### Crystals of four elements: minimum optical phonon frequency, Young's modulus and volume per atom

The table covers 17 crystals of four elements. Each row gives the minimum optical phonon frequency, Young's modulus and volume per atom as calculated with MACE-MPA-0 in MACE.

| crystal | min. optical phonon at Γ (cm⁻¹) | Young's modulus (GPa) | volume per atom (Å³) |
|---|---|---|---|
| ZrNb2MoN4 (P2/m) | 20.29 | 354.82 | 11.1 |
| ZrNb2Pb3O9 (Pm) | 23.84 | 95.57 | 14.6 |
| Pd3Rh3Bi5Sb (Cm) | 39.87 | 83.49 | 22.0 |
| Al3In3Co2Au2 (Pm) | 43.03 | 105.33 | 17.9 |
| YCu3Au2O6 (C2/m) | 45.63 | 43.24 | 15.3 |
| MnCu2PbS4 (I-42m) | 47.95 | 25.26 | 20.9 |
| HfSn3Se2S6 (Cm) | 50.17 | 51.25 | 25.0 |
| AlInSbP (P-4m2) | 53.62 | 67.12 | 27.7 |
| CoIr5Si2Ge (Pm) | 55.89 | 195.58 | 13.7 |
| Al8Cu2PtRu (C222) | 66.91 | 138.08 | 15.4 |
| Sr2HfTiO6 (Amm2) | 69.57 | 197.45 | 13.4 |
| CoNiPtRu (P4mm) | 86.71 | 279.48 | 12.9 |
| Hf2Ta3NbC6 (Cm) | 91.05 | 545.65 | 11.6 |
| LiCr4AlS8 (F-43m) | 112.73 | 88.01 | 18.1 |
| TaNb7C4N4 (C2) | 117.10 | 293.05 | 11.3 |
| NbCo2MoSi2 (Pmn2_1) | 127.45 | 300.72 | 12.9 |
| HfNbCN (P3m1) | 148.91 | 389.53 | 11.6 |

The volume per atom and the Young's modulus tend to move in opposite directions in this table. An exception to this is Pd3Rh3Bi5Sb compared with YCu3Au2O6. Its volume per atom is larger (22.0 Å³ against 15.3 Å³), and still its Young's modulus (83.49 GPa) is higher than that of YCu3Au2O6 (43.24 GPa). Averaged over the 3 entries that contain sulfur, the volume per atom is 21.3 Å³. The remaining crystals average 15.1 Å³. Of all entries, AlInSbP has the largest volume per atom (27.7 Å³), while the volume per atom of ZrNb2MoN4 is smallest (11.1 Å³).